For 15 crystals of space group R3m I ran PBE calculations in VASP. The table shows the resulting volume per atom and density. The average atomic mass is fixed by the formula, so it doesn't depend on the calculations.

```
crystal    volume per atom (Å³)  mean atomic mass (u)  density (g/cm³)
BeTe4                     30.60                   104            5.638
SbSe                      25.68                   100            6.490
GaInSe                    26.40                    88            5.525
CsCl                      37.04                    84            3.773
CdGeAs2                   27.06                    84            5.138
Rb2Ge                     70.88                    81            1.902
Zr2F                      17.75                    67            6.282
Na3YbGeSe                 26.17                    66            4.162
TaCl3F                    21.55                    61            4.720
SiBBr                     18.18                    40            3.617
GaO2                      13.50                    34            4.171
KSi2                      26.61                    32            1.982
Al3Si2F                   20.59                    26            2.098
Al3Si2N3                  13.02                    22            2.856
Si5C3                     12.96                    22            2.827
```

Of all the entries, Rb2Ge comes out with the largest volume per atom (70.88 Å³), while the smallest volume per atom belongs to Si5C3 (12.96 Å³). Crystals with a higher mean atomic mass mostly have a larger volume per atom as well, though not in every case. One case that doesn't fit is Zr2F compared with KSi2. The mean atomic mass of Zr2F is 67 u and that of KSi2 is 32 u, but the volume per atom of Zr2F (17.75 Å³) is smaller than the 26.61 Å³ of KSi2.